**Calculated bulk modulus, density and volume per atom for crystals with the half-Heusler structure that contain tin**

Below are 6 crystals with the half-Heusler structure that contain tin. Their bulk modulus, density and volume per atom come from calculations with r2SCAN, run in GPAW 26.7.0.

| crystal | bulk modulus (GPa) | density (g/cm³) | volume per atom (Å³) |
|---|---|---|---|
| HfPdSn | 136.2 | 10.6 | 21.1 |
| ScAuSn | 100.8 | 8.8 | 22.6 |
| LiInSn | 40.5 | 5.3 | 25.3 |
| LiMgSn | 37.2 | 3.8 | 21.8 |
| LuAuSn | 96.2 | 11.3 | 24.0 |
| MgCuSn | 72.8 | 5.8 | 19.7 |

HfPdSn has the highest bulk modulus in the table, 136.2 GPa. At the other end, LiMgSn has the lowest bulk modulus, 37.2 GPa. Most crystals with a higher bulk modulus also have a higher density. This is a tendency, not a strict rule. HfPdSn and LuAuSn go against this tendency. HfPdSn has the higher bulk modulus of the two (136.2 GPa and 96.2 GPa), but its density of 10.6 g/cm³ is lower than that of LuAuSn, which is 11.3 g/cm³.